Crystals of space group P-31m: net spin moment per atom, lattice parameter c and formation energy

Below are the net spin moment per atom, lattice parameter c and formation energy of 8 crystals of space group P-31m. The calculations used PBE+U as implemented in VASP. The mean atomic mass is not a calculated result. It follows directly from the formula.

```
crystal      mean atomic mass (u)  net moment per atom (μB)  c (Å)  formation energy (eV/atom)
Rb2V4O7                      37.4                       0.6  7.169                      −2.287
Na2Mn2Ag3O6                  44.3                       0.5  6.232                      −1.323
Rb2V2In2O7                   47.3                       0.3  7.359                      −2.101
Na5V2O6                      24.1                       0.2  6.414                      −1.800
V2Ag5O6                      56.7                       0.1  6.563                      −1.254
K2In2Fe2O7                   40.9                       0.0  7.059                      −1.855
Na2Mn2Ge2O7                  31.8                       0.0  6.836                      −2.066
Rb2Ni2Ge2O7                  42.0                       0.0  6.896                      −1.794
```

The formation energy hardly separates Rb2V2In2O7 (−2.101 eV/atom) from Na2Mn2Ge2O7 (−2.066 eV/atom). Their net spin moments per atom, 0.3 μB and 0.0 μB, are clearly apart. In this table the formation energy and the net spin moment per atom show no clear relation.